### A table of estimated Vickers hardness and elastic constant C12 for crystals that contain germanium

For 9 crystals that contain germanium, the estimated Vickers hardness and elastic constant C12 were calculated with GFN1-xTB in tblite, and the results are collected below.

```
crystal           estimated Vickers hardness (GPa)  C12 (GPa)
Si8GeSn (R3m)                                  5.7       52.2
SiGe7 (P3m1)                                   5.2       48.8
Si3Ge5 (P-43m)                                 5.7       55.7
Ge3C (R3m)                                     4.4       87.2
Si2Ge5Sn3 (R3m)                                3.7       46.9
Si4GeSn (P3m1)                                 4.8       49.9
Ge7Sn5 (R3)                                    3.5       54.5
Si3Ge3Sn2 (P3m1)                               2.7       57.5
Si9GeSn6 (R3m)                                 1.7       50.5
```

The elastic constant C12 ranges from 46.9 GPa for Si2Ge5Sn3 up to 87.2 GPa for Ge3C. For these crystals, there is no evident connection between the elastic constant C12 and the estimated Vickers hardness.